We report the density of states near the Fermi level, bulk modulus and c-axis Drude plasma energy of 7 crystals that contain aluminium. All values were computed with PBEsol in VASP.

| crystal | structure | DOS within 0.2 eV of the Fermi level (states/eV per atom) | bulk modulus (GPa) | c-axis Drude plasma energy (eV) |
|---|---|---|---|---|
| TaAl3Ni2 | P4/mmm | 0.38 | 171.5 | 4.840 |
| Al2Ru | P4/mmm | 0.37 | 141.6 | 5.417 |
| SrMg2AlIn | I4mm | 0.55 | 40.2 | 4.837 |
| TaAlCoCu | P4mm | 0.62 | 187.6 | 3.067 |
| Al4CuIr | I422 | 0.37 | 137.9 | 4.864 |
| AlMoC2 | P-6m2 | 0.23 | 231.7 | 6.969 |
| TiAlIr | I4mm | 0.85 | 177.3 | 3.803 |

A higher density of states near the Fermi level usually goes with a lower c-axis Drude plasma energy in this set. An exception appears for TiAlIr and TaAlCoCu. Their densities of states near the Fermi level are 0.85 states/eV per atom and 0.62 states/eV per atom, so the density of states near the Fermi level of TiAlIr is higher. Their c-axis Drude plasma energies are 3.803 eV and 3.067 eV, so the c-axis Drude plasma energy of TiAlIr is higher. At 6.969 eV, AlMoC2 shows the highest c-axis Drude plasma energy of the set. TaAlCoCu shows the lowest, with 3.067 eV.